Density, elastic constant C33 and elastic constant C13 for a set of crystals that contain sulfur

The table lists the density, elastic constant C33 and elastic constant C13 of 7 crystals that contain sulfur. All values were calculated with PET-MAD-S 1.6+D3(BJ) in UPET 0.3.1.

| crystal | density (g/cm³) | C33 (GPa) | C13 (GPa) |
|---|---|---|---|
| Mg3Se2S (P3m1) | 2.95 | 88.20 | 33 |
| TiSnS4 (I-4) | 3.18 | 45.08 | 21 |
| ZnGeS3 (R3c) | 4.33 | 128.72 | 50 |
| In2SeS (P6_3mc) | 5.08 | 43.67 | 13 |
| PtSn3S8 (P-3m1) | 5.15 | 37.19 | 16 |
| Mo2TeSe2S (R3m) | 6.72 | 41.47 | 9 |
| WSeS (P-3m1) | 8.45 | 49.94 | 7 |

As a rule here, the elastic constant C13 is lower in crystals whose density is higher. ZnGeS3 and Mg3Se2S go against this. Although ZnGeS3 has the higher density of the two (4.33 g/cm³ and 2.95 g/cm³), its elastic constant C13 of 50 GPa is higher than the 33 GPa of Mg3Se2S. At one end of the density column stands WSeS with 8.45 g/cm³. At the other end stands Mg3Se2S with 2.95 g/cm³.